For 9 crystals with the half-Heusler structure we calculated the mean nearest-neighbour distance, band gap and density with LDA, using GPAW. The results are collected in the table below.

| crystal | mean nearest-neighbour distance (Å) | band gap (eV) | density (g/cm³) |
|---|---|---|---|
| VNiSi | 2.3274 | 0.00 | 5.9 |
| NbNiSi | 2.4110 | 0.00 | 6.9 |
| ZnNiSb | 2.5030 | 0.00 | 8.5 |
| NbRuAs | 2.5366 | 0.23 | 8.9 |
| InAuGe | 2.7398 | 0.00 | 10.1 |
| TaNiSi | 2.4108 | 0.00 | 10.3 |
| LuPdSb | 2.7568 | 0.20 | 10.4 |
| InCuAu | 2.6442 | 0.00 | 10.9 |
| LuPtBi | 2.8206 | 0.00 | 13.9 |

LuPtBi shows the largest mean nearest-neighbour distance (2.8206 Å) and VNiSi the smallest (2.3274 Å). In general, the mean nearest-neighbour distance tends to be larger where the density is higher. This tendency is not without exceptions. TaNiSi has a higher density than ZnNiSb (10.3 g/cm³ against 8.5 g/cm³), yet its mean nearest-neighbour distance is smaller (2.4108 Å against 2.5030 Å). In the series VNiSi 2.3274 Å, NbNiSi 2.4110 Å, TaNiSi 2.4108 Å, in which a single element is replaced by the next one down its group, the mean nearest-neighbour distance does not change monotonically. Band gaps calculated with LDA are usually smaller than measured ones.